Elastic constant C11 and elastic constant C12 of crystals of space group Pm-3m that contain nitrogen

Below you'll find 11 crystals of space group Pm-3m that contain nitrogen with their elastic constant C11 and elastic constant C12. These are calculated values. The method was SevenNet-l3i5, run in SevenNet. The mean atomic mass is not a result of the calculations. It follows from the formula.

```
crystal,C11 (GPa),C12 (GPa),mean atomic mass (u)
Ca3AuN,100.45,30,66.24
Ca3BiN,101.19,30,68.64
Y4PN3,218.53,60,53.58
Ho3ScN4,323.51,94,74.47
VFe3N,223.62,115,46.50
ZrHf3N4,491.75,141,85.34
Zr3InN4,422.63,149,55.57
Al3NiN,349.40,178,30.73
Hf3InN4,469.95,179,88.29
Ti3InN4,473.04,184,39.31
NbMo3N4,540.86,218,54.60
```

NbMo3N4 comes out with the highest elastic constant C11, 540.86 GPa. At the other end is Ca3AuN, with 100.45 GPa. Crystals with a higher elastic constant C11 mostly have a higher elastic constant C12 as well. It is a tendency, not a strict rule. Compare ZrHf3N4 with Al3NiN. ZrHf3N4 has the higher elastic constant C11 of the two, 491.75 GPa against 349.40 GPa. Its elastic constant C12 is still lower, 141 GPa against 178 GPa. The 3 crystals that contain indium have a mean elastic constant C11 of 455.21 GPa. The others average 293.66 GPa.